## Films with (11-20) faces that contain oxygen: electron affinity and minimum direct gap

The values of electron affinity and minimum direct gap in the table come from HSE06@PBE calculations in GPAW 26.7.0 on 10 films with (11-20) faces that contain oxygen. The structures come from a prior relaxation with PBE.

| crystal | crystal structure | film | electron affinity (eV) | minimum direct gap (eV) |
|---|---|---|---|---|
| MgZrO3(11-20) | R3c | 5.3 Å | 1.81 | 5.798 |
| YBiO3(11-20) | P3m1 | 3.8 Å | 1.78 | 4.888 |
| La2WO6(11-20) | R-3 | 9.6 Å | 2.20 | 4.795 |
| Na2TaNbO6(11-20) | R-3 | 11.1 Å | 2.98 | 4.691 |
| Y2Al2SO5(11-20) | – | 11 Å, S at the surface | 3.66 | 4.606 |
| MgO(11-20) | P6_3/mmc | 8.8 Å | 2.04 | 4.551 |
| Y2O3(11-20) | P-3m1 | 5.5 Å | 1.45 | 3.744 |
| MgZn3O4(11-20) | P3m1 | 6.6 Å | 3.96 | 3.479 |
| BaSrO2(11-20) | R-3m | 3.8 Å | 1.12 | 3.227 |
| AlAgO2(11-20) | R-3m | 5.8 Å | 3.67 | 2.756 |

Across the table, the electron affinity gives no clear guide to the minimum direct gap. Despite a similar electron affinity, 3.66 eV for Y2Al2SO5(11-20) and 3.67 eV for AlAgO2(11-20), the two differ clearly in the minimum direct gap: 4.606 eV against 2.756 eV. Of all entries, MgZrO3(11-20) has the largest minimum direct gap, at 5.798 eV, and AlAgO2(11-20) has the smallest, at 2.756 eV.